## Crystals that contain phosphorus: effective hole mass, minimum direct gap and effective electron mass

Below are the effective hole mass, minimum direct gap and effective electron mass of 14 crystals that contain phosphorus. None of these numbers are measured. They come from mBJ calculations done in VASP. Before these calculations, the structures had been relaxed with a different method, PBE. Keep in mind that these results say nothing about whether each crystal can be made. Some of them exist only on paper.

```
crystal       structure  hole mass (mₑ)  minimum direct gap (eV)  electron mass (mₑ)
In4As3P           I-42m           0.115                    0.588                0.05
Ga6SbAs4P            R3           0.203                    1.082                0.09
Al2InAs2P          Imm2           0.295                    1.933                0.14
GaInP2              R3m           0.272                    1.502                0.14
AlGa2AsP2          P3m1           0.306                    2.247                0.19
Al6SbAs4P            R3           0.360                    2.157                0.20
Bi4PIO4            C2/m           0.856                    1.011                0.23
GaP                R-3m           0.305                    1.815                0.32
LiZnP      half-Heusler           0.313                    2.591                0.34
GaP         zinc blende           0.283                    2.722                0.34
Al4AsP3           P-4m2           0.420                    2.302                0.35
MgSiP2            I-42d           0.432                    2.164                0.39
Sr2ZnP2            Ibam           0.512                    1.761                0.69
Sr2CdP2            Ibam           0.503                    1.734                1.18
```

At the top end of the effective hole mass column sits Bi4PIO4 with 0.856 mₑ. At the bottom end sits In4As3P with 0.115 mₑ. If you compare effective electron masses and effective hole masses, the crystals with the larger effective electron masses mostly also have the larger effective hole masses.

Al4AsP3 and Bi4PIO4 are a case where the trend breaks. Although Al4AsP3 has the larger effective electron mass, at 0.35 mₑ versus 0.23 mₑ, its effective hole mass is smaller, at 0.420 mₑ versus 0.856 mₑ. A similar case is GaP (zinc blende) against Al6SbAs4P. The effective electron mass of GaP (zinc blende) is larger (0.34 mₑ versus 0.20 mₑ), but its effective hole mass of 0.283 mₑ is smaller than the 0.360 mₑ of Al6SbAs4P.